# Point defects in crystals that contain nitrogen: density of states near the Fermi level and defect formation energy

Collected here are 16 point defects in crystals that contain nitrogen together with their density of states near the Fermi level and defect formation energy, as calculated in Quantum ESPRESSO with PBEsol.

| crystal | crystal structure | defect | DOS within 0.4 eV of the Fermi level (states/eV per atom) | defect formation energy (eV) |
|---|---|---|---|---|
| ZrHfN2 | P4/mmm | N vacancy (next to 4 Hf and 2 Zr), −0.8% biaxial strain in the (001) plane, cell of 31 atoms | 0.33 | 3.6 |
| WN | P6_3/mmc | N interstitial, cell of 33 atoms | 0.34 | 5.0 |
| YIn3N4 | Pm-3m | In-on-Y antisite, cell of 32 atoms | 0.22 | 3.5 |
| HfN | NiAs type | N vacancy, +1% biaxial strain in the (0001) plane, cell of 35 atoms | 0.26 | -0.2 |
| Al4In2PN5 | P3m1 | Al vacancy (site 4 of 4), cell of 35 atoms | 0.07 | 1.6 |
| ZrNbCN | P3m1 | N interstitial, cell of 37 atoms | 0.25 | 2.6 |
| ZrTiCN | R3m | Ti vacancy, cell of 27 atoms | 0.21 | 6.3 |
| Zr3HfCN3 | R3m | N interstitial, cell of 33 atoms | 0.26 | 2.6 |
| W2MoN3 | P-6m2 | Mo vacancy, cell of 23 atoms | 0.46 | -0.8 |
| AlInSbN | R3m | In vacancy, cell of 27 atoms | 0.19 | 1.0 |
| NbN | WC type | N interstitial, cell of 37 atoms | 0.18 | 4.3 |
| Zr3N2 | R-3c | N interstitial, cell of 31 atoms | 0.41 | -3.4 |
| Nb2N | P-31m | Nb interstitial, cell of 28 atoms | 0.50 | 9.8 |
| WMoN2 | P-6m2 | N vacancy (next to 6 Mo), cell of 31 atoms | 0.47 | 0.6 |
| Zr2CN | P4/nmm | C interstitial, cell of 33 atoms | 0.24 | 4.2 |
| HfTi2N3 | P-3m1 | Ti-on-Hf antisite, cell of 24 atoms | 0.38 | -0.1 |

The defect formation energy ranges from -3.4 eV for the N interstitial in Zr3N2 up to 9.8 eV for the Nb interstitial in Nb2N. The defect formation energy does not follow the density of states near the Fermi level in any clear way here. Among the crystals, 3 contain niobium. Their defect formation energy averages 5.6 eV, while that of the others averages 1.8 eV.

All defects considered here are neutral, with energies given for atoms exchanged with the pure elements.